Table: volume per atom and density for crystals of space group Pm-3n

We ran PBEsol calculations in GPAW on 13 crystals of space group Pm-3n and collected their volume per atom and density in the table below. We list the mean atomic mass for reference only, since it comes from the formula and not from the calculations.

| crystal | mean atomic mass (u) | volume per atom (Å³) | density (g/cm³) |
|---|---|---|---|
| Ta | 180.9 | 18.1 | 16.6 |
| Nb3Hg | 119.8 | 17.9 | 11.1 |
| Nb | 92.9 | 17.9 | 8.6 |
| Ga3Au | 101.5 | 17.5 | 9.6 |
| Ta3Au | 185.0 | 17.4 | 17.6 |
| Nb3Au | 118.9 | 17.3 | 11.4 |
| Nb3Ga | 87.1 | 16.8 | 8.6 |
| Ti | 47.9 | 16.7 | 4.8 |
| V3Pb | 90.0 | 15.3 | 9.8 |
| V3Au | 87.4 | 14.0 | 10.3 |
| V3Ir | 86.3 | 13.3 | 10.8 |
| Cr3Sn | 68.7 | 13.3 | 8.6 |
| V3Co | 52.9 | 12.2 | 7.2 |

Crystals with a higher mean atomic mass tend to have a larger volume per atom as well, though this is a tendency and not a strict rule. An exception to watch for is V3Ir. Its mean atomic mass of 86.3 u is above the 47.9 u of Ti, and still its volume per atom (13.3 Å³) is smaller than that of Ti (16.7 Å³).